Density, formation energy and mean nearest-neighbour distance for a set of crystals that contain tantalum

We start with a table of 15 crystals that contain tantalum. Its columns show the density, formation energy and mean nearest-neighbour distance, each calculated with VASP at the r2SCAN level.

```
crystal             density (g/cm³)  formation energy (eV/atom)  mean nearest-neighbour distance (Å)
TaNbO5 (P2_1/m)               6.027                      -3.019                               1.8803
Li2TaNbO6 (C2)                5.358                      -2.853                               1.9808
TaNiB2 (Pnma)                11.435                      -0.663                               2.0065
Ta2NbCN2 (Pm)                11.701                      -1.045                               2.0912
Ta3W2C5 (C2/m)               14.801                      -0.340                               2.1671
Ta2MoCN2 (P-6m2)             12.782                      -0.780                               2.1970
TaNb3As2N2 (Cm)               9.401                      -0.797                               2.3455
TaVMo2P4 (Pmm2)               7.841                      -0.812                               2.4429
Ta7Ni6 (R-3m)                14.467                      -0.254                               2.5580
TaMoAs4 (P2/m)                9.092                      -0.394                               2.5772
Zr2TiTa5Si4 (Cmm2)           10.351                      -0.659                               2.6309
TiTaNbRu3 (Amm2)             11.279                      -0.484                               2.6537
TaNb2Ge6 (C222)               9.198                      -0.289                               2.6631
TaRu (Imma)                  14.686                      -0.281                               2.6862
Ta3Mo5 (Pmmm)                12.891                      -0.122                               2.7528
```

Of the crystals in the table, Ta3W2C5 has the highest density, at 14.801 g/cm³, and Li2TaNbO6 has the lowest, at 5.358 g/cm³. In most cases, a crystal whose formation energy is higher also has a higher density.

Not every pair follows this. The density of TaMoAs4 (9.092 g/cm³) is lower than that of Ta2NbCN2 (11.701 g/cm³), even though TaMoAs4 has a higher formation energy, -0.394 eV/atom against -1.045 eV/atom. TaNb2Ge6 and Ta2MoCN2 form another exception: TaNb2Ge6 has the higher formation energy (-0.289 eV/atom against -0.780 eV/atom), yet its density of 9.198 g/cm³ is lower than that of Ta2MoCN2, which is 12.782 g/cm³. The mean density is 8.827 g/cm³ for the 6 crystals that contain niobium, and 12.038 g/cm³ for those that do not.